**The density and mean nearest-neighbour distance of crystals that contain selenium from calculations**

Below, the table shows the density and mean nearest-neighbour distance of 6 crystals that contain selenium, as we calculate them with PBE in VASP. The mean atomic mass does not come from the calculations. It follows directly from the chemical formula.

```
crystal           mean atomic mass (u)  density (g/cm³)  mean nearest-neighbour distance (Å)
Pb8TeSeS6 (R-3m)                 128.5            7.516                                3.032
Cd2TeSe (Cm)                     107.8            5.433                                2.739
Cd6SeS5 (P3m1)                    76.1            4.737                                2.577
ZrTiSe4 (Pmmn)                    75.8            4.414                                2.559
Be4TeSe7 (F-43m)                  59.7            4.044                                2.272
MgCu2SeS2 (P3m1)                  49.1            3.994                                2.341
```

The highest density we find is that of Pb8TeSeS6, 7.516 g/cm³, and the lowest density is that of MgCu2SeS2, 3.994 g/cm³. The order of the crystals by mean atomic mass matches their order by density without any exception. Averaged over the 3 crystals that contain tellurium, the density is 5.664 g/cm³. For the remaining crystals, the mean is 4.382 g/cm³.